## Calculated formation energy and mean nearest-neighbour distance for crystals that contain antimony

For 16 crystals that contain antimony, the formation energy and mean nearest-neighbour distance were calculated with SevenNet-0 using SevenNet, and the results are collected in the table below. The mean atomic mass is determined by the formula and does not depend on the calculations.

\begin{tabular}{lrrrr}
\hline
crystal & structure & formation energy (eV/atom) & mean atomic mass (u) & mean nearest-neighbour distance (Å) \\
\hline
AgSbF4 & R-3m & -1.8113 & 50.94 & 2.3163 \\
ZnAgSbO4 & I-4 & -1.0251 & 51.29 & 1.9931 \\
Al4SbAs2P & Cm & -0.4324 & 51.31 & 2.4418 \\
Al4SbAs3 & P-43m & -0.4052 & 56.81 & 2.5147 \\
BaSbO3 & R-3 & -2.0675 & 61.42 & 2.2323 \\
Al3Ga5Sb3As2N3 & P3m1 & -0.1100 & 61.67 & 2.2282 \\
Al2Ga3Sb2As3 & I-4m2 & -0.2869 & 73.14 & 2.5380 \\
InNiCuSb & Pm & -0.0823 & 89.70 & 2.5841 \\
BaLaMn2Sb4 & I4mm & -0.5446 & 109.14 & 3.0248 \\
In3Sb2As & P-3m1 & -0.0337 & 110.48 & 2.9622 \\
Y3Ga2Ir2Sb2 & C2/m & -0.8006 & 114.90 & 2.7045 \\
SnSb & CsCl type & 0.1317 & 120.23 & 3.3023 \\
HfZnSb & half-Heusler & 0.1542 & 121.88 & 2.8822 \\
HfRhSb & half-Heusler & -0.2193 & 134.39 & 2.7701 \\
Ba4BiSb & I4mm & -0.9241 & 146.68 & 3.5294 \\
NaAu4Sb2 & R-3m & -0.1777 & 150.63 & 2.8609 \\
\hline
\end{tabular}

At the top of the range for mean nearest-neighbour distance is Ba4BiSb, with 3.5294 Å. At the bottom is ZnAgSbO4, with 1.9931 Å. The mean nearest-neighbour distance and the mean atomic mass broadly move together. A crystal with a larger mean nearest-neighbour distance will usually have a higher mean atomic mass, though not always. Compare BaLaMn2Sb4 with HfRhSb: BaLaMn2Sb4 has the larger mean nearest-neighbour distance (3.0248 Å against 2.7701 Å) but the lower mean atomic mass (109.14 u against 134.39 u).